### Crystals of space group Pm: density of states near the Fermi level and formation energy

8 crystals of space group Pm with their density of states near the Fermi level and formation energy, calculated with LDA in Quantum ESPRESSO 7.5. The mean atomic mass is not a calculated result. It follows from the formula. These calculations do not show whether all of these crystals can be made. Some exist only on paper.

```
crystal      DOS within 0.2 eV of the Fermi level (states/eV per atom)  formation energy (eV/atom)  mean atomic mass (u)
Zr5Nb3                                                            1.28                       0.157                 91.85
Ti5Nb3                                                            1.22                       0.088                 64.76
Hf5Nb3                                                            1.15                       0.157                146.40
NiPd2PtSi4                                                        0.27                      −0.639                 72.37
MnFe2NiB4                                                         0.54                      −0.457                 33.57
Zr2Ni2SiGe3                                                       0.31                      −0.570                 68.23
Ni2PdPtGe4                                                        0.35                      −0.442                 88.68
Mn3AuIrMo3                                                        1.05                       0.033                105.23
```

On the whole, the higher the density of states near the Fermi level, the higher the formation energy. An exception is Ti5Nb3: its density of states near the Fermi level is higher than that of Hf5Nb3 (1.22 states/eV per atom against 1.15 states/eV per atom), yet its formation energy is lower (0.088 eV/atom against 0.157 eV/atom). 4 crystals contain nickel. Their mean formation energy is −0.527 eV/atom, that of the others 0.109 eV/atom.